This table gathers the band gap, surface energy and ionisation energy of 16 films with (100) faces, all computed at the PBEsol level with GPAW 26.7.0.

```
crystal          crystal structure    film  band gap (eV)  surface energy (J/m²)  ionisation energy (eV)
RbTlO(100)                  P4/nmm  10.2 Å           0.67                    0.1                   3.452
Ca3H2I4(100)                I4/mmm  17.9 Å           2.55                    0.1                   6.142
Rb2CdCl4(100)               I4/mmm  10.4 Å           3.24                    0.1                   6.242
AlInTl2Se4(100)              I-42m   4.0 Å           1.12                    0.2                   5.588
In2Te5(100)                   I4/m  12.0 Å           0.97                    0.2                   5.386
LiSbBr2F2(100)              Pmn2_1   7.8 Å           3.11                    0.3                   6.449
Zn2HgTe2Se(100)               Imm2   6.4 Å           1.26                    0.3                   5.204
RbLiSe(100)                 P4/nmm  16.0 Å           2.12                    0.4                   3.976
In2CuPS2(100)                I-4m2   8.0 Å           0.32                    0.6                   4.853
Mg3Se2S(100)                 I-4m2   6.2 Å           2.62                    0.6                   5.890
In3As2P(100)                  Imm2   8.5 Å           0.99                    0.6                   5.018
Pb4TeSe2S(100)                C2/m   7.1 Å           0.20                    0.6                   5.146
Al2GaAs3(100)                 Imm2   8.0 Å           1.02                    0.8                   5.267
SiO2(100)                 I4_1/amd   3.5 Å           5.00                    1.0                   8.082
Sr2HfSnO6(100)                I4/m   5.7 Å           2.96                    1.1                   5.438
ZrO2(100)                   Pca2_1  10.5 Å           3.51                    1.4                   7.346
```

Crystals with a larger band gap tend, on the whole, to have a higher ionisation energy as well. One departure from the rule concerns RbLiSe(100) and In2Te5(100). Although RbLiSe(100) has the larger band gap (2.12 eV, compared with 0.97 eV), its ionisation energy of 3.976 eV is lower than the 5.386 eV of In2Te5(100). The 3 crystals that contain rubidium have a mean ionisation energy of 4.557 eV, the others one of 5.831 eV. The spread in ionisation energy is bounded by RbTlO(100), at 3.452 eV, and SiO2(100), at 8.082 eV.